For 14 crystals of space group R3m that contain phosphorus, the density and mean nearest-neighbour distance were calculated with MACE-MPA-0 using MACE 0.3.16. The results are collected in the following table. The mean atomic mass listed in the table is not a calculated result. It follows directly from the chemical formula.

<table>
<tr><th>crystal</th><th>density (g/cm³)</th><th>mean atomic mass (u)</th><th>mean nearest-neighbour distance (Å)</th></tr>
<tr><td>Al4As2PN</td><td>3.26</td><td>38</td><td>2.24</td></tr>
<tr><td>Ga7As6P</td><td>4.95</td><td>69</td><td>2.46</td></tr>
<tr><td>InBP2</td><td>4.26</td><td>47</td><td>2.13</td></tr>
<tr><td>Al8SbP7</td><td>2.66</td><td>35</td><td>2.39</td></tr>
<tr><td>Sc3PO7</td><td>3.11</td><td>25</td><td>1.81</td></tr>
<tr><td>Al2GaIn4P7</td><td>3.94</td><td>57</td><td>2.46</td></tr>
<tr><td>Al4GaAs4P</td><td>3.69</td><td>51</td><td>2.45</td></tr>
<tr><td>Al3GaAsP3</td><td>3.10</td><td>40</td><td>2.39</td></tr>
<tr><td>B5As2P2N</td><td>4.03</td><td>28</td><td>1.88</td></tr>
<tr><td>Ga3InSb2P2</td><td>4.89</td><td>79</td><td>2.53</td></tr>
<tr><td>SnPbBiP</td><td>6.84</td><td>141</td><td>2.84</td></tr>
<tr><td>Al3In2AsP4</td><td>3.61</td><td>51</td><td>2.42</td></tr>
<tr><td>Ga2BiP</td><td>5.89</td><td>95</td><td>2.48</td></tr>
<tr><td>Al3Sb2As3P2</td><td>3.93</td><td>61</td><td>2.49</td></tr>
</table>

Of the crystals in the table, SnPbBiP has the largest mean nearest-neighbour distance (2.84 Å) and Sc3PO7 the smallest (1.81 Å). There is a general tendency for the mean atomic mass to be higher in crystals whose mean nearest-neighbour distance is larger. Comparing Al8SbP7 with InBP2 gives a counterexample. The mean nearest-neighbour distance is larger for Al8SbP7 (2.39 Å against 2.13 Å), while the mean atomic mass is lower (35 u against 47 u).

Whether each of these crystals can be made is not settled by such calculations, and several exist only on paper.